For each of 14 crystals with the rock-salt structure, the following table gives the volume per atom, density and maximum zone-centre phonon frequency without LO shift as calculated with SevenNet-0 in SevenNet.

```
crystal,volume per atom (Å³),density (g/cm³),"max. phonon at Γ, no LO shift (cm⁻¹)"
NiO,9.411,6.590,240.7
MoN,10.327,8.840,302.2
NbN,11.033,8.045,411.7
ScN,11.485,4.263,217.5
HfN,11.676,13.688,345.6
LuN,13.438,11.675,251.2
NdO,16.112,8.258,277.9
LaO,17.208,7.474,218.6
ZrS,18.081,5.661,186.9
LuS,19.472,8.828,228.8
ScAs,20.724,4.803,153.9
GdS,22.000,7.145,208.4
ScSb,25.849,5.355,134.8
NaI,34.538,3.603,95.9
```

Moving to entries with a larger volume per atom, one usually finds that the maximum zone-centre phonon frequency without LO shift is lower. This does not hold for HfN compared with NiO. With a larger volume per atom, 11.676 Å³ versus 9.411 Å³, HfN nonetheless has a higher maximum zone-centre phonon frequency without LO shift, 345.6 cm⁻¹ versus 240.7 cm⁻¹. Splitting the table into the 5 crystals that contain nitrogen and the rest gives mean values of volume per atom of 11.592 Å³ and 20.377 Å³, respectively.